This table covers 17 point defects in crystals that contain platinum and gives change in volume per atom and density of states near the Fermi level for each. The values come from PBEsol calculations run in the unnamed code.

```
crystal	crystal structure	defect	change in volume (%)	DOS within 0.4 eV of the Fermi level (states/eV per atom)
V3Pt	Pm-3n	16.7% Hf	7.12	1.138
PtSi	Pnma	12.5% Pb	5.66	0.261
FeNi2Pt	Cmmm	25% Pd	4.87	1.004
Al2Cu3Pt5	C2/m	Pb-doped, cell of 30 atoms	2.22	0.488
Al4CuPt3	R3	6.25% Sn	1.92	0.245
Pd2PtIrSi4	Pm	12.5% Cd	1.69	0.243
Fe5Ni4Pt	P4/mmm	20% Mn	1.07	0.917
Pt	fcc	Lu-doped, cell of 36 atoms	0.94	1.370
CoPtO2	R-3m	14.3% Ag	0.93	0.261
Ga3Pt2	P-3m1	3.7% Cd	0.91	0.235
Sr2Cd5Pt5	Amm2	25% Ba	0.89	0.409
Al3Pt2	P-3m1	Cd-doped, −0.8% biaxial strain in the (0001) plane, cell of 45 atoms	0.65	0.195
MgPt5P	P4/mmm	S-doped, cell of 28 atoms	0.22	0.380
AlPt3	P4/mbm	25% Zn	-0.03	0.616
AgPt3	Cu3Au type	3.7% Ga	-0.10	0.805
Pt2SiGe	Pmc2_1	Cu-doped, cell of 32 atoms	-0.64	0.274
Ni5Pd2Pt	P4/mmm	25% Fe	-1.70	1.320
```

The highest density of states near the Fermi level belongs to Lu-doped Pt (1.370 states/eV per atom), and the lowest density of states near the Fermi level to Cd-doped Al3Pt2 (0.195 states/eV per atom). Here the density of states near the Fermi level of a crystal does not help to predict its change in volume per atom. Of the crystals, 3 contain nickel. Their mean density of states near the Fermi level is 1.080 states/eV per atom, against 0.494 states/eV per atom for the others.